Using MACE with MACE-MPA-0, the mean nearest-neighbour distance and surface energy were calculated for 11 films with (010) faces that contain arsenic, and the results are collected in the table below.

<table>
<tr><th>crystal</th><th>crystal structure</th><th>film</th><th>mean nearest-neighbour distance (Å)</th><th>surface energy (J/m²)</th></tr>
<tr><td>In3Sb2As(010)</td><td>Imm2</td><td>6.9 Å</td><td>2.7253</td><td>0.38</td></tr>
<tr><td>Ga3InSb2AsP(010)</td><td>Cm</td><td>10.5 Å</td><td>2.4889</td><td>0.44</td></tr>
<tr><td>Al4InSbAs4(010)</td><td>Imm2</td><td>8.2 Å</td><td>2.5022</td><td>0.54</td></tr>
<tr><td>GaAlAs2(010)</td><td>Cm</td><td>7.9 Å</td><td>2.4544</td><td>0.55</td></tr>
<tr><td>AlGa4As5(010)</td><td>Cm</td><td>8.2 Å</td><td>2.4645</td><td>0.58</td></tr>
<tr><td>Al3AsPN(010)</td><td>Imm2</td><td>3.7 Å</td><td>2.0785</td><td>0.60</td></tr>
<tr><td>Al3As2P(010)</td><td>Imm2</td><td>18.0 Å</td><td>2.3987</td><td>0.63</td></tr>
<tr><td>Al2GaAs2P(010)</td><td>Imm2</td><td>17.8 Å</td><td>2.4021</td><td>0.65</td></tr>
<tr><td>Al4As3P(010)</td><td>Cm</td><td>8.0 Å</td><td>2.3944</td><td>0.67</td></tr>
<tr><td>SrCaNi4As4(010)</td><td>C2/m</td><td>6.1 Å</td><td>2.4736</td><td>0.92</td></tr>
<tr><td>FeAsS(010)</td><td>P2_1/c</td><td>14.0 Å</td><td>2.2199</td><td>1.06</td></tr>
</table>

Looking at the mean nearest-neighbour distance, the two ends of the range are In3Sb2As(010) with 2.7253 Å and Al3AsPN(010) with 2.0785 Å. As a rough trend, the surface energy is lower for crystals whose mean nearest-neighbour distance is larger.

An exception is SrCaNi4As4(010): its mean nearest-neighbour distance is larger than that of Al3AsPN(010) (2.4736 Å against 2.0785 Å), yet its surface energy is higher (0.92 J/m² against 0.60 J/m²). AlGa4As5(010) and SrCaNi4As4(010) are almost equal in mean nearest-neighbour distance, at 2.4645 Å and 2.4736 Å, yet they differ clearly in surface energy, which is 0.58 J/m² for AlGa4As5(010) and 0.92 J/m² for SrCaNi4As4(010).